Table of density, bulk modulus, Young's modulus and Poisson's ratio for crystals of space group P6_3/mmc

For 10 crystals of space group P6_3/mmc, the density, bulk modulus, Young's modulus and Poisson's ratio were calculated with PBEsol, using VASP, and are listed below.

| crystal | density (g/cm³) | bulk modulus (GPa) | Young's modulus (GPa) | Poisson's ratio |
|---|---|---|---|---|
| Li2S | 1.7 | 41 | 62.1 | 0.245 |
| BaNa2 | 2.3 | 9 | 14.8 | 0.229 |
| Li2MgGa | 2.4 | 31 | 33.2 | 0.324 |
| KZnP | 3.2 | 41 | 71.1 | 0.214 |
| KBeSb | 3.5 | 33 | 59.3 | 0.203 |
| Ti3InN2 | 6.4 | 180 | 294.6 | 0.227 |
| NaAuTe | 7.4 | 36 | 36.3 | 0.333 |
| Rh | 12.6 | 296 | 393.5 | 0.279 |
| OsB2 | 13.0 | 345 | 489.2 | 0.264 |
| Ag3Pt | 13.3 | 152 | 123.6 | 0.365 |

Ordering the crystals by bulk modulus shows that the density is generally higher where the bulk modulus is higher. Li2S and KBeSb depart from this tendency. The bulk modulus of Li2S is higher (41 GPa against 33 GPa), but its density is lower (1.7 g/cm³ against 3.5 g/cm³). In the table, the density of Ag3Pt (13.3 g/cm³) is the highest, and that of Li2S (1.7 g/cm³) the lowest.